## Table of outward shift of the neighbours and maximum shift of a host atom for point defects in crystals that contain oxygen

Calculated outward shift of the neighbours and maximum shift of a host atom are given here for 9 point defects in crystals that contain oxygen. The method is PET-OMAD-S, and the program is UPET.

| crystal | crystal structure | defect | mean outward shift of neighbours (Å) | max. shift of a host atom (Å) |
|---|---|---|---|---|
| ZnCdW2O8 | P2 | W vacancy (4-fold site), cell of 23 atoms | -0.2 | 1.199 |
| TaWO4 | P-42_1m | W vacancy, cell of 23 atoms | 0.2 | 0.287 |
| HfWO4 | P4/mmm | W vacancy, cell of 23 atoms | 0.3 | 0.270 |
| RuWO4 | P-42_1m | O vacancy (next to 2 Ru and 1 W), cell of 23 atoms | -0.1 | 0.213 |
| CuO | P4_2/mmc | Cu vacancy, cell of 31 atoms | 0.2 | 0.194 |
| AlInCu2O4 | P2/m | Cu vacancy (site 1 of 2), cell of 31 atoms | 0.0 | 0.182 |
| Ta2O5 | Cmmm | O vacancy (site 2 of 3), cell of 27 atoms | 0.0 | 0.131 |
| Al2GaInO6 | R3 | Al-on-Ga antisite, cell of 40 atoms | -0.1 | 0.065 |
| Ti2NO | R-3m | N vacancy, cell of 27 atoms | 0.0 | 0.048 |

Across this table, knowing the outward shift of the neighbours of a crystal says little about its maximum shift of a host atom. Split the table by whether the crystals contain tungsten. The 4 that do have a mean maximum shift of a host atom of 0.492 Å. The others have a mean of 0.124 Å.